# Table: Fermi velocity and volume per atom, crystals that contain platinum

Calculated Fermi velocity and volume per atom for 10 crystals that contain platinum (r2SCAN-L, VASP 6.6.1). The mean atomic mass is not a calculated result but follows from the formula.

```
crystal    structure  mean Fermi velocity (×10⁵ m/s)  volume per atom (Å³)  mean atomic mass (u)
MnCoPtGe       F-43m                           5.314                 13.94                  95.4
Cu3Pt         I4/mmm                           7.376                 12.83                  96.4
TiPt       CsCl type                           3.863                 15.98                 121.5
TiPt            R-3m                           3.184                 15.96                 121.5
TiPt            Pmma                           3.368                 15.63                 121.5
FePt          P4/mmm                           5.129                 14.03                 125.5
FeNiPt2       P4/mmm                           3.483                 13.73                 126.2
PtRu       CsCl type                           3.948                 15.07                 148.1
CuPt3           Cmmm                           4.759                 14.85                 162.2
Pt3Rh     Cu3Au type                           3.276                 15.28                 172.0
```

In crystals whose Fermi velocity is higher, the volume per atom is mostly smaller. The trend fails for TiPt (CsCl type) and Pt3Rh. Although the Fermi velocity of TiPt (CsCl type) is higher (3.863 ×10⁵ m/s, against 3.276 ×10⁵ m/s), its volume per atom is larger, at 15.98 Å³ against 15.28 Å³.